For 6 crystals of space group I-4m2, the formation energy, effective hole mass and band gap given below were computed with Quantum ESPRESSO at the PBEsol level.

```
crystal    formation energy (eV/atom)  hole mass (mₑ)  band gap (eV)
Al5As2P3                        -0.51           0.314           1.32
Al2GaP3                         -0.52           0.295           1.45
AlGa2P3                         -0.46           0.251           1.47
Si9Ge                            0.00           0.208           0.41
Hf2SiPbO8                       -2.62           1.460           2.14
Ga3B2N5                         -0.62           0.518           2.95
```

A higher formation energy is, for the most part, accompanied by a smaller band gap. One departure from the trend concerns AlGa2P3 and Al5As2P3: the formation energy of AlGa2P3 is higher (-0.46 eV/atom versus -0.51 eV/atom), yet its band gap (1.47 eV) is larger than that of Al5As2P3 (1.32 eV). The largest band gap in the table, 2.95 eV, belongs to Ga3B2N5, and the smallest, 0.41 eV, to Si9Ge.

As is usual for PBEsol, the computed band gaps should be expected to lie below measured gaps.